## Point defects in crystals that contain oxygen and their change in volume per atom and distance to the site's neighbours

This update covers 19 point defects in crystals that contain oxygen, with the change in volume per atom and distance to the site's neighbours of each calculated with PET-MAD-S 1.6+D3(BJ) in UPET.

```
crystal     crystal structure                                                              defect  change in volume (%)  mean distance to neighbours (Å)
ZnCdO2                     Cm                                                            11.1% Ga                 -2.27                             1.87
MgTa2O6              P4_2/mnm                                          Ti-doped, cell of 36 atoms                 -0.26                             1.97
MgZnO2                   Amm2                                          Ga-doped, cell of 24 atoms                  0.75                             2.04
AlInO3                    R3m                                                              25% Ge                 -3.93                             1.94
RbLuSO                    R3m                                           I-doped, cell of 28 atoms                  3.23                             3.01
Ca3SiO                   Imma                                                            8.33% In                  0.13                             2.63
AlInCdO4                  R3m                                          Si-doped, cell of 28 atoms                 -0.96                             1.77
ZrGeO4                 Pmn2_1                                          Ta-doped, cell of 24 atoms                 -1.34                             1.99
Na2LiSbO4               P-6m2  Mg-doped, −1% biaxial strain in the (0001) plane, cell of 32 atoms                  0.47                             1.99
GaInO3               P6_3/mmc                                          Sn-doped, cell of 30 atoms                  2.30                             2.00
SnO2                   rutile                        25% F, +3% biaxial strain in the (001) plane                  5.72                             2.25
TiSi2GeO8                  Pm                                          Al-doped, cell of 48 atoms                  0.02                             1.88
AlAgO2               P6_3/mmc                                          Co-doped, cell of 32 atoms                 -0.19                             1.92
LiInO2               I4_1/amd                                                              25% Zn                  1.58                             2.14
InGaZnO4                  R3m                                                              25% Si                 -1.59                             1.76
ZnGa2O4                spinel                                           B-doped, cell of 56 atoms                 -2.19                             1.57
WMoO4                   P-6m2  Cr-doped, +2% biaxial strain in the (0001) plane, cell of 24 atoms                 -0.58                             2.05
Mg2SO                  P4/mmm  F-doped, +0.5% biaxial strain in the (001) plane, cell of 32 atoms                 -1.23                             2.33
Na2Al3AgO6               C2/m                                          Sn-doped, cell of 48 atoms                  3.29                             2.06
```

As a rough rule here, the larger the distance to the site's neighbours, the larger the change in volume per atom. A case that breaks the pattern is F-doped Mg2SO next to Mg-doped Na2LiSbO4. Its distance to the site's neighbours is larger, 2.33 Å compared with 1.99 Å, and still its change in volume per atom is smaller, -1.23 % compared with 0.47 %.

Likewise, Ta-doped ZrGeO4 has a larger distance to the site's neighbours than Al-doped TiSi2GeO8 (1.99 Å and 1.88 Å), while its change in volume per atom is smaller, with -1.34 % for Ta-doped ZrGeO4 and 0.02 % for Al-doped TiSi2GeO8. The change in volume per atom is largest for SnO2 with 25% F and smallest for AlInO3 with 25% Ge, with values of 5.72 % and -3.93 %. Cr-doped WMoO4 and Sn-doped Na2Al3AgO6 have almost the same distance to the site's neighbours (2.05 Å and 2.06 Å), but their change in volume per atom differs clearly, -0.58 % against 3.29 %.